## Table of surface energy and work function: films with (10-11) faces

For 10 films with (10-11) faces, the surface energy and work function were calculated with PBEsol, using GPAW 26.7.0. The values are collected below.

```
crystal          crystal structure    film  surface energy (J/m²)  work function (eV)
As3P(10-11)                   R-3m  16.2 Å                    0.4                4.43
Ta2NbC3(10-11)               P-62m   5.0 Å                    2.4                4.84
Te(10-11)                   P3_121   8.4 Å                    0.6                5.31
MgAl2(10-11)                 P-3m1  10.1 Å                    0.8                3.87
Co6Ir(10-11)                   R-3  12.5 Å                    2.9                4.48
LiFe6Ge4(10-11)               R-3m   8.4 Å                    1.8                3.74
Y2C(10-11)                    R-3m   9.1 Å                    1.3                2.76
Ti3O2(10-11)                  R-3c   4.2 Å                    1.9                3.04
ScB2(10-11)                 P6/mmm  10.7 Å                    2.6                3.80
Ge(10-11)                 P6_3/mmc   9.3 Å                    0.5                4.39
```

The surface energies do not follow the work functions in any clear way in these data. For MgAl2(10-11) the work function is 3.87 eV and the surface energy 0.8 J/m². For ScB2(10-11) the work function is about the same, 3.80 eV, but the surface energy is 2.6 J/m². The work function is largest for Te(10-11) (5.31 eV) and smallest for Y2C(10-11) (2.76 eV).